### Table of gap between filled and empty levels and maximum atomic spin moment for point defects in crystals that contain tin

Below are 8 point defects in crystals that contain tin with their gap between filled and empty levels and maximum atomic spin moment, each calculated with revTPSS using VASP 6.6.1. Crystal structures come from a prior relaxation with PBEsol.

| crystal | crystal structure | defect | gap between filled and empty levels (eV) | max. spin moment of an atom (μB) |
|---|---|---|---|---|
| SnPbTeSe | R3m | Te vacancy, cell of 27 atoms | 0.000 | 0.00 |
| Zn2SiSnO6 | P2_1/c | Ga-doped, cell of 40 atoms | 0.000 | 0.07 |
| SiGe4SnN8 | C2/m | Ga-doped, cell of 28 atoms | 0.000 | 0.10 |
| Li8SnO6 | R-3 | 6.25% Pb | 0.244 | 0.28 |
| SnC3O8 | C2 | Ga-doped, cell of 24 atoms | 0.509 | 0.30 |
| Mg2GeSnO6 | R3 | Ge vacancy, cell of 39 atoms | 0.000 | 0.51 |
| Mg2SiSnN4 | I-4 | Sn vacancy, cell of 31 atoms | 0.535 | 0.54 |
| SnSiO4 | P-42_1m | Nb-doped, cell of 24 atoms | 0.491 | 0.75 |

The maximum atomic spin moment ranges from 0.00 μB for the Te vacancy in SnPbTeSe to 0.75 μB for Nb-doped SnSiO4. Where the maximum atomic spin moment is larger, the gap between filled and empty levels is mostly larger as well. One exception: the Ge vacancy in Mg2GeSnO6 has a larger maximum atomic spin moment than Li8SnO6 with 6.25% Pb (0.51 μB against 0.28 μB), while its gap between filled and empty levels is smaller (0.000 eV against 0.244 eV).